The table lists distance to the site's neighbours, change in volume per atom and maximum gap near the Fermi level for 8 point defects in crystals that contain nitrogen. All values were calculated with PBEsol in the unnamed plane-wave code.

<table>
<tr><th>crystal</th><th>crystal structure</th><th>defect</th><th>mean distance to neighbours (Å)</th><th>change in volume (%)</th><th>max. gap near the Fermi level (eV)</th></tr>
<tr><td>Y2C3N6</td><td>C2/m</td><td>8.33% As</td><td>1.79</td><td>24.1</td><td>1.94</td></tr>
<tr><td>Ge3N4</td><td>P6_3/m</td><td>6.25% O</td><td>1.92</td><td>1.7</td><td>1.50</td></tr>
<tr><td>Si3N4</td><td>P31c</td><td>Te-doped, cell of 28 atoms</td><td>2.06</td><td>4.9</td><td>2.12</td></tr>
<tr><td>HfGe2N4</td><td>Cc</td><td>O-doped, cell of 28 atoms</td><td>2.07</td><td>2.2</td><td>0.85</td></tr>
<tr><td>TaNbN2</td><td>Cm</td><td>Mo-doped, cell of 32 atoms</td><td>2.21</td><td>−0.5</td><td>0.40</td></tr>
<tr><td>ZrHf2N4</td><td>R3m</td><td>6.25% O</td><td>2.21</td><td>−0.2</td><td>0.69</td></tr>
<tr><td>GaN</td><td>zinc blende</td><td>F-doped, cell of 32 atoms</td><td>2.23</td><td>1.6</td><td>0.98</td></tr>
<tr><td>Al2GaInN4</td><td>P-42m</td><td>Si-doped, cell of 32 atoms</td><td>2.32</td><td>4.7</td><td>0.78</td></tr>
</table>

Sort the rows by change in volume per atom, and the maximum gap near the Fermi level mostly rises along with it. Si-doped Al2GaInN4 and Ge3N4 with 6.25% O go against this. Si-doped Al2GaInN4 has the larger change in volume per atom (4.7 % against 1.7 %) but the smaller maximum gap near the Fermi level (0.78 eV against 1.50 eV). The change in volume per atom of Y2C3N6 with 8.33% As is the largest here, at 24.1 %. That of Mo-doped TaNbN2 is the smallest, at −0.5 %.